Each of the 6 phosphorus-doped crystals below is given with its change in volume per atom, substitution energy and distance to the site's neighbours. These were calculated with MACE-MPA-0 in MACE 0.3.16.

| crystal | crystal structure | defect | change in volume (%) | substitution energy (eV) | mean distance to neighbours (Å) |
|---|---|---|---|---|---|
| ZrO2 | P4_2/nmc | P-doped, cell of 24 atoms | 5.969 | 7.59 | 2.457 |
| Mg2ZnCdO4 | P4/mmm | P-doped, cell of 32 atoms | 4.364 | 6.16 | 2.405 |
| CdTe | zinc blende | P-doped, cell of 32 atoms | -2.350 | 0.85 | 2.530 |
| Nb2SnC | P6_3/mmc | P-doped, cell of 32 atoms | 1.696 | 0.33 | 2.371 |
| Si7Ge | Cm | P-doped, cell of 32 atoms | -0.891 | -0.09 | 2.349 |
| SiGe | R-3m | P-doped, −1% biaxial strain in the (0001) plane, cell of 28 atoms | -0.607 | -0.20 | 2.369 |

P-doped CdTe has the largest distance to the site's neighbours in the table, 2.530 Å. P-doped Si7Ge has the smallest distance to the site's neighbours, 2.349 Å. Crystals with a higher substitution energy mostly have a larger distance to the site's neighbours too. P-doped ZrO2 and P-doped CdTe go against this. The substitution energy of P-doped ZrO2 is higher, 7.59 eV against 0.85 eV. Yet its distance to the site's neighbours is smaller, 2.457 Å against 2.530 Å. Each defect is neutral. Its energy assumes atoms are exchanged with the pure elements.